Below are volume per atom, Poisson's ratio and maximum zone-centre phonon frequency without LO shift of 14 crystals that contain chromium. All values come from PET-OMat-S calculations in UPET.

```
crystal              volume per atom (Å³)  Poisson's ratio  max. phonon at Γ, no LO shift (cm⁻¹)
Cr2WSi6 (C222)                     12.548             0.24                                   461
TiCrH (Amm2)                       10.052             0.31                                  1711
Ti3Cr2N5 (C2/m)                     9.269             0.27                                   600
Hf4Cr2CN (P-3m1)                   15.646             0.31                                   547
CrMo3N2 (C2/m)                     11.553             0.30                                   614
HfCrCN (P3m1)                      10.155             0.24                                   772
CrMo3N4 (P2/m)                      9.639             0.24                                   619
VCr2WN2 (P4mm)                     10.261             0.28                                   621
CrCoO3 (R3c)                        9.430             0.25                                   626
Nb2CrCo3 (P6_3/mmc)                12.948             0.29                                   347
Cr7W6 (R-3m)                       13.774             0.37                                   358
NbCrMo2N4 (P2/m)                    9.910             0.24                                   623
CrCdS2 (R3m)                       23.283             0.43                                   286
CrCo2 (I4/mmm)                     10.724             0.23                                   275
```

TiCrH has the highest maximum zone-centre phonon frequency without LO shift in the table, 1711 cm⁻¹. The lowest maximum zone-centre phonon frequency without LO shift, 275 cm⁻¹, belongs to CrCo2. A higher maximum zone-centre phonon frequency without LO shift generally goes with a smaller volume per atom in this set. One exception is Hf4Cr2CN compared with CrCo2: its maximum zone-centre phonon frequency without LO shift is higher (547 cm⁻¹ against 275 cm⁻¹), but its volume per atom is larger (15.646 Å³ against 10.724 Å³).

Some of these crystals exist only on paper, and calculations of this kind cannot show which of them can be made.